**Calculated Debye temperature, elastic constant C13 and minimum optical phonon frequency for crystals of space group I-4**

For 7 crystals of space group I-4, the Debye temperature, elastic constant C13 and minimum optical phonon frequency given below were obtained from PET-OMat-S calculations performed in UPET 0.3.1.

```json
[
  {"crystal": "Si4GeC5", "elastic Debye temperature (K)": 1004.82, "C13 (GPa)": 115.51, "min. optical phonon at Γ (cm⁻¹)": 274.63},
  {"crystal": "Si4PbC5", "elastic Debye temperature (K)": 746.77, "C13 (GPa)": 111.28, "min. optical phonon at Γ (cm⁻¹)": 180.55},
  {"crystal": "Si9Ge", "elastic Debye temperature (K)": 570.63, "C13 (GPa)": 54.65, "min. optical phonon at Γ (cm⁻¹)": 153.48},
  {"crystal": "Si9Sn", "elastic Debye temperature (K)": 513.62, "C13 (GPa)": 53.19, "min. optical phonon at Γ (cm⁻¹)": 124.55},
  {"crystal": "LiBePS4", "elastic Debye temperature (K)": 382.84, "C13 (GPa)": 30.21, "min. optical phonon at Γ (cm⁻¹)": 110.77},
  {"crystal": "HfSn5N8", "elastic Debye temperature (K)": 322.74, "C13 (GPa)": 87.29, "min. optical phonon at Γ (cm⁻¹)": 67.26},
  {"crystal": "ZnAg2SiTe4", "elastic Debye temperature (K)": 180.22, "C13 (GPa)": 34.61, "min. optical phonon at Γ (cm⁻¹)": 26.82}
]
```

The minimum optical phonon frequency ranges from 26.82 cm⁻¹ for ZnAg2SiTe4 to 274.63 cm⁻¹ for Si4GeC5. Every crystal holds the same position in the ranking by minimum optical phonon frequency as in the ranking by Debye temperature.